# Results for crystals that contain nickel: volume per atom, formation energy and density

In the table, calculated values of the volume per atom, formation energy and density are given for 14 crystals that contain nickel. The calculations were performed with the unnamed code at the r2SCAN level. The mean atomic mass was determined from the formula of each crystal, not from the calculations.

| crystal | mean atomic mass (u) | volume per atom (Å³) | formation energy (eV/atom) | density (g/cm³) |
|---|---|---|---|---|
| CoNiSi2Ge2 (R-3m) | 53.18 | 13.7 | -0.2283 | 6.4 |
| Mn6NiIrN2 (P4/mmm) | 60.86 | 10.1 | 0.1253 | 10.0 |
| Fe4Ni3PdB8 (Cm) | 37.02 | 8.0 | -0.1488 | 7.6 |
| Zn3Ni (P4/mmm) | 63.71 | 12.8 | -0.1189 | 8.2 |
| TiNi (Pmma) | 53.28 | 13.4 | -0.3834 | 6.6 |
| NiPdB (P4/nbm) | 58.64 | 10.2 | -0.1333 | 9.5 |
| Ni3PtSi8 (Cmmm) | 49.65 | 13.8 | -0.3452 | 6.0 |
| Ni5CuSn6 (P-3m1) | 89.11 | 17.2 | -0.1742 | 8.6 |
| NiRu3SiGe (Pmn2_1) | 77.10 | 12.9 | -0.2402 | 10.0 |
| Al3Ni2Cu3 (P4mm) | 48.62 | 12.3 | -0.2162 | 6.6 |
| NiIr3Si2Ge2 (Fmm2) | 104.60 | 13.8 | -0.2976 | 12.6 |
| Ni3RuSi8 (Pm-3m) | 41.82 | 13.4 | -0.3796 | 5.2 |
| CaNiCl3 (cubic perovskite) | 41.02 | 20.3 | -1.4100 | 3.4 |
| ZrNiGe (P6_3mc) | 74.18 | 15.9 | -0.8293 | 7.8 |

Where the formation energy is higher, the volume per atom is mostly smaller. Not every pair fits. For Ni5CuSn6 the formation energy is -0.1742 eV/atom and the volume per atom is 17.2 Å³. For TiNi they are -0.3834 eV/atom and 13.4 Å³. The volume per atom of Ni5CuSn6 is larger, although its formation energy is higher. The largest volume per atom in the table is found for CaNiCl3 (20.3 Å³), and the smallest for Fe4Ni3PdB8 (8.0 Å³).